### Table of defect formation energy and gap between filled and empty levels for point defects in crystals that contain molybdenum

VASP calculations with PBEsol supplied the defect formation energy and gap between filled and empty levels of the 8 point defects in crystals that contain molybdenum tabulated below.

\begin{tabular}{lrrrr}
\hline
crystal & crystal structure & defect & defect formation energy (eV) & gap between filled and empty levels (eV) \\
\hline
WMo2Si6 & C222 & W vacancy, cell of 35 atoms & 2.68 & 0.00 \\
WMo2Se6 & – & Mo-on-Se antisite (next to 2 Mo and 1 W), sheet, cell of 27 atoms & 5.41 & 0.16 \\
LiGaMo2O8 & P-1 & O vacancy (site 4 of 8), cell of 23 atoms & 4.46 & 1.78 \\
WMoSi4 & P2 & Mo vacancy (site 1 of 3), cell of 35 atoms & 3.03 & 0.00 \\
MgMoH2O5 & P-1 & O vacancy (site 3 of 5), cell of 35 atoms & 5.34 & 1.07 \\
Rb4MoS4 & P-43m & S vacancy, cell of 35 atoms & 3.09 & 0.33 \\
W2MoSi6 & C222 & Mo-on-Si antisite (next to 3 Mo, 5 Si and 2 W), cell of 36 atoms & 2.86 & 0.00 \\
MoSi2 & P6\_222 & Mo-on-Si antisite, cell of 27 atoms & 2.24 & 0.00 \\
\hline
\end{tabular}

The gap between filled and empty levels and the defect formation energy mostly rise together in this table. Compared with the Mo-on-Se antisite in WMo2Se6, the O vacancy in LiGaMo2O8 has a larger gap between filled and empty levels, 1.78 eV against 0.16 eV. Even so, its defect formation energy of 4.46 eV is lower than that of the Mo-on-Se antisite in WMo2Se6, 5.41 eV. Averaged over the 4 crystals that contain silicon, the defect formation energy is 2.70 eV, against 4.58 eV for the rest.

The defects are neutral, and their energies are for atoms exchanged with the pure elements.